### The minimum optical phonon frequency, maximum zone-centre phonon frequency without LO shift and minimum direct gap of crystals that contain niobium from calculation

The table lists the calculated minimum optical phonon frequency, maximum zone-centre phonon frequency without LO shift and minimum direct gap of 14 crystals that contain niobium, obtained with PBEsol in VASP 6.6.1. Mean atomic masses are taken from the formulas, not from the calculations.

\begin{tabular}{lrrrrr}
\hline
crystal & structure & min. optical phonon at Γ (cm⁻¹) & mean atomic mass (u) & max. phonon at Γ, no LO shift (cm⁻¹) & minimum direct gap (eV) \\
\hline
NbTlPt & half-Heusler & 149 & 164.12 & 180.6 & 0.7 \\
NbCu3Se4 & P-43m & 73 & 74.93 & 316.3 & 1.8 \\
ScNbPb2O6 & P4/mmm & -197 & 64.83 & 746.6 & 1.4 \\
Nb2Hg2O7 & Fd-3m & -90 & 63.54 & 859.5 & 1.0 \\
NbTlO4 & P2/c & 82 & 60.21 & 758.1 & 2.3 \\
NbInSn2O6 & P4/mmm & -243 & 54.11 & 758.0 & 1.3 \\
Sr2LaNbO6 & Fm-3m & -209 & 50.30 & 833.9 & 3.1 \\
CsKNb2O6 & P4/mmm & -277 & 45.38 & 773.5 & 1.5 \\
NbInO4 & P2/c & 116 & 45.29 & 790.9 & 3.4 \\
KBaTiNbO6 & F-43m & -170 & 41.32 & 814.4 & 1.6 \\
YNbO4 & P-4m2 & -192 & 40.97 & 647.7 & 2.1 \\
NbGaO4 & P2/c & 136 & 37.77 & 807.9 & 3.2 \\
NaNbO3 & R-3 & 159 & 32.78 & 778.4 & 4.1 \\
NbBO4 & I4\_1/amd & 143 & 27.95 & 976.3 & 2.8 \\
\hline
\end{tabular}

The minimum direct gap ranges from 0.7 eV for NbTlPt to 4.1 eV for NaNbO3. A higher mean atomic mass mostly goes with a smaller minimum direct gap. One exception is NbCu3Se4, whose mean atomic mass (74.93 u) is higher than that of NbInSn2O6 (54.11 u) while its minimum direct gap (1.8 eV) is larger than that of NbInSn2O6 (1.3 eV). Where a frequency is negative, it stands for an imaginary mode, and the structure is then not stable in this form. Whether every crystal listed can be synthesized is not established by these calculations. Some are known only on paper.